Calculated volume per atom, formation energy and density of crystals of 5 elements

Calculations with SevenNet-l3i5 in SevenNet 0.13.0 have given us the volume per atom, formation energy and density of 15 crystals of 5 elements, which are set out in the table below. No calculation stands behind the mean atomic mass, which we obtained from the formula of each crystal. Calculations of this kind do not show whether all of these crystals can actually be made, and some of them exist only on paper.

```
crystal                 volume per atom (Å³)  mean atomic mass (u)  formation energy (eV/atom)  density (g/cm³)
SrCaHfTiO6 (F-43m)                      13.0                 45.00                     -3.2029            5.760
Ca2LiLaTi4O12 (I4/mmm)                  11.8                 30.47                     -3.0360            4.293
KLiTaNbO6 (R3)                          13.1                 41.59                     -2.5268            5.292
NaLiSc4Au2O8 (P-1)                      14.0                 45.73                     -2.5263            5.417
LaNbSiGeO8 (I-4m2)                      12.6                 38.38                     -2.4858            5.074
SrLaCuBO5 (P4bm)                        12.8                 42.32                     -2.4782            5.503
CaTi2PbSO5 (Amm2)                       15.2                 45.51                     -2.4674            4.987
Sr3CaSc2Ru2O12 (R3)                     12.9                 39.35                     -2.4598            5.059
ScInSiGeO7 (P1)                         12.6                 33.86                     -2.3869            4.449
BaTeCNCl (P2_1/m)                       28.4                 65.28                     -0.9628            3.815
Li2ZnGeSe2S2 (Fmm2)                     22.0                 46.74                     -0.8230            3.525
ZnCd3Te2SeS (Pm)                        30.2                 96.11                     -0.5342            5.279
BaNa2Sr3Li2H12 (P-4m2)                  12.8                 23.61                     -0.3706            3.062
AlGa2BAs2N2 (Pc)                        15.0                 44.39                     -0.2080            4.920
Mn2Ni2Te2SeS (P3m1)                     19.3                 74.19                     -0.1726            6.379
```

As the volume per atom becomes larger, the mean atomic mass generally becomes higher as well, though a few crystals may depart from this pattern. The comparison between BaNa2Sr3Li2H12 and LaNbSiGeO8 runs the other way. Although the volume per atom of BaNa2Sr3Li2H12 is larger, at 12.8 Å³ against 12.6 Å³, its mean atomic mass is lower, at 23.61 u against 38.38 u. Among these crystals, ZnCd3Te2SeS has the largest volume per atom, at 30.2 Å³, while Ca2LiLaTi4O12 has the smallest, at 11.8 Å³. The 3 crystals that contain tellurium have a mean volume per atom of 26.0 Å³, against 14.0 Å³ for the remaining ones.